Crystals with the rock-salt structure: band gaps

The band gaps shown here for 6 crystals with the rock-salt structure were not measured but calculated, with AM05 as implemented in Elk 10.4.9. The calculations used structures that had previously been relaxed with r2SCAN. Values of the mean atomic mass were taken from the chemical formula and did not come from the calculations.

```
crystal  band gap (eV)  mean atomic mass (u)
PbTe              0.79                 167.4
PbSe              0.36                 143.1
SnTe              0.00                 123.2
PbS               0.41                 119.6
TaC               0.00                  96.5
HfB               0.00                  94.7
```

The band gap and the mean atomic mass tended to rise together: where the band gap was larger, the mean atomic mass was usually higher as well. An exception to this tendency was PbS: its band gap was larger than that of PbSe (0.41 eV against 0.36 eV), yet its mean atomic mass was lower (119.6 u against 143.1 u). For the rest of the table the mean band gap was 0.00 eV, whereas for the 3 crystals that contain lead it was 0.52 eV.